### Mean nearest-neighbour distance, bulk modulus, Young's modulus and density of crystals of space group P4_32_12

The values of mean nearest-neighbour distance, bulk modulus, Young's modulus and density shown here for 6 crystals of space group P4_32_12 were obtained from calculations with PBEsol, run in VASP 6.6.1.

```
crystal  mean nearest-neighbour distance (Å)  bulk modulus (GPa)  Young's modulus (GPa)  density (g/cm³)
Ge                                    2.4815               60.99                 113.47              5.9
TeO2                                  1.9184               45.18                  75.06              6.1
SO2                                   1.4537                4.50                   8.12              1.8
HgP2                                  2.2819               66.04                  83.90              6.4
CO2                                   1.3742              131.68                 306.42              3.2
C                                     1.5655              418.02                1073.28              3.6
```

The bulk modulus ranges from 4.50 GPa for SO2 to 418.02 GPa for C. There is a general tendency for a higher Young's modulus to go with a higher bulk modulus. The tendency does not hold for Ge and HgP2. Although the Young's modulus of Ge is higher (113.47 GPa compared with 83.90 GPa), its bulk modulus of 60.99 GPa is lower than the 66.04 GPa of HgP2.